## Computed distance to the site's neighbours, substitution energy and change in volume per atom for chlorine-doped crystals

Calculations with PET-OMAD-S, performed in UPET, provide the distance to the site's neighbours, substitution energy and change in volume per atom of the 8 chlorine-doped crystals shown below.

```
crystal  crystal structure                      defect  mean distance to neighbours (Å)  substitution energy (eV)  change in volume (%)
WMoN2             P6_3/mmc  Cl-doped, cell of 32 atoms                             2.35                      4.56                  3.05
LaRu3B2             P6/mmm  Cl-doped, cell of 36 atoms                             2.28                      1.73                  1.67
LaMo6S8                R-3  Cl-doped, cell of 30 atoms                             2.55                      0.54                  1.20
CuS2                  Pa-3  Cl-doped, cell of 24 atoms                             2.12                      0.51                  0.83
CdS            zinc blende  Cl-doped, cell of 32 atoms                             2.75                      0.00                  1.22
Cu2SeBr                R3m  Cl-doped, cell of 28 atoms                             2.35                     -0.17                 -1.09
Ta2Se8I               I422  Cl-doped, cell of 44 atoms                             3.06                     -0.29                 -1.53
Sc2SeO2             I4/mmm  Cl-doped, cell of 25 atoms                             3.31                     -0.41                  0.44
```

Of the crystals listed, Cl-doped WMoN2 has the largest change in volume per atom, at 3.05 %, and Cl-doped Ta2Se8I has the smallest, at -1.53 %. Crystals with a higher substitution energy generally have a larger change in volume per atom as well. Against this tendency, the change in volume per atom of Cl-doped LaMo6S8 is smaller than that of Cl-doped CdS, 1.20 % as opposed to 1.22 %, even though Cl-doped LaMo6S8 has the higher substitution energy of the two (0.54 eV as opposed to 0.00 eV). Averaged over the 3 crystals that contain selenium, the change in volume per atom is -0.73 %. The remaining crystals give a mean of 1.59 %.

Each defect is neutral, and its energy is taken relative to the pure elements with which atoms are exchanged.